Longitudinal speed of sound, Young's modulus, minimum optical phonon frequency and formation energy across crystals that contain copper

Each row is one of 10 crystals that contain copper, with its calculated longitudinal speed of sound, Young's modulus, minimum optical phonon frequency and formation energy. The method was PET-MAD-S 1.6, and the program was UPET 0.3.1.

| crystal | structure | longitudinal speed of sound (km/s) | Young's modulus (GPa) | min. optical phonon at Γ (cm⁻¹) | formation energy (eV/atom) |
|---|---|---|---|---|---|
| NaCu3S2 | C2/m | 3.915 | 46 | 22 | -0.532 |
| CuGeAsTe | R3m | 4.015 | 64 | 52 | -0.054 |
| Cu3AuSn4 | P-3m1 | 3.654 | 77 | 50 | -0.023 |
| Cu12Sn3Sb | Fmm2 | 4.149 | 98 | 63 | 0.046 |
| Al3Cu3Ag | R3m | 5.114 | 120 | 53 | 0.038 |
| NbCu2Ir | P4/mmm | 4.488 | 126 | 96 | -0.062 |
| BeCuN | P2_1/c | 6.581 | 129 | 79 | -0.451 |
| Al2CuRh | C2/m | 5.510 | 138 | 143 | -0.476 |
| TiCu4Ag | F-43m | 5.022 | 167 | 87 | -0.062 |
| Ta4Cu3 | P6/mmm | 4.702 | 263 | 110 | 0.020 |

- The highest minimum optical phonon frequency belongs to Al2CuRh (143 cm⁻¹), and the lowest minimum optical phonon frequency to NaCu3S2 (22 cm⁻¹).
- Crystals with a higher Young's modulus tend to have a higher minimum optical phonon frequency.
- One exception is Cu3AuSn4. Its Young's modulus is higher than that of CuGeAsTe, 77 GPa against 64 GPa. Yet its minimum optical phonon frequency is lower, 50 cm⁻¹ against 52 cm⁻¹.